Crystals of three elements: effective electron mass and band gap

Each row of the table is one of 9 crystals of three elements, and the columns give its effective electron mass and band gap. The numbers were calculated in SIESTA with PBEsol. The crystal structures were relaxed beforehand with a different method, r2SCAN.

| crystal | electron mass (mₑ) | band gap (eV) |
|---|---|---|
| LuInN2 (I4_1/amd) | 0.1 | 1.024 |
| TaVO5 (P2_1/m) | 2.2 | 1.486 |
| MgSiO3 (Imm2) | 0.4 | 4.551 |
| Sc4InN5 (I4/m) | 0.5 | 0.861 |
| In6FeOs (Pmn2_1) | 0.8 | 0.308 |
| Mg5ZnO6 (P31m) | 0.3 | 2.943 |
| Ti5SiN8 (F-43m) | 0.2 | 0.362 |
| Nb8Ag2O21 (C2/m) | 1.5 | 1.725 |
| NaTaO3 (Pnma) | 1.4 | 2.154 |

The band gap ranges from 0.308 eV for In6FeOs to 4.551 eV for MgSiO3. Knowing the effective electron mass of a crystal in this table tells you little about its band gap. The mean band gap is 2.572 eV among the 5 crystals that contain oxygen and 0.639 eV among the others.